Here are calculated values for 11 crystals that contain aluminium, covering band gap, density of states near the Fermi level and formation energy, obtained with PBE+D3(BJ) using the unnamed plane-wave code.

| crystal | band gap (eV) | DOS within 0.2 eV of the Fermi level (states/eV per atom) | formation energy (eV/atom) |
|---|---|---|---|
| Al2B2SbN3 (Pmm2) | 0.000 | 0.12 | -0.127 |
| AlB3Sb2P2 (Pmm2) | 0.000 | 0.19 | 0.695 |
| AlCuTe2 (Amm2) | 0.000 | 0.24 | -0.057 |
| Al4Te3 (R-3m) | 0.000 | 0.37 | -0.095 |
| AlPd5I2 (I4/mmm) | 0.000 | 0.40 | -0.502 |
| KAlTe2 (Amm2) | 0.000 | 0.43 | -0.466 |
| Hf2AlPd3Cl2 (I-4m2) | 0.000 | 0.44 | -0.858 |
| Zr2AlPd3Cl2 (I-4m2) | 0.000 | 0.52 | -0.886 |
| AlAuI4 (R-3m) | 0.000 | 0.91 | -0.427 |
| AlAuBr4 (R-3m) | 0.000 | 0.93 | -0.495 |
| AlAuCl4 (R-3m) | 0.000 | 1.03 | -0.559 |

- The density of states near the Fermi level and the formation energy broadly run against each other here: where the first is higher, the second is usually lower.
- One pair that goes against the trend is AlAuI4 and AlPd5I2. The density of states near the Fermi level is 0.91 states/eV per atom for AlAuI4 and 0.40 states/eV per atom for AlPd5I2, while the formation energy is -0.427 eV/atom and -0.502 eV/atom, so the formation energy of AlAuI4 is higher despite its higher density of states near the Fermi level.
- For AlAuCl4 -0.559 eV/atom, AlAuBr4 -0.495 eV/atom, AlAuI4 -0.427 eV/atom the formation energy goes up with each step down the group.

As is usual for PBE+D3(BJ), the calculated band gaps are likely smaller than the measured ones.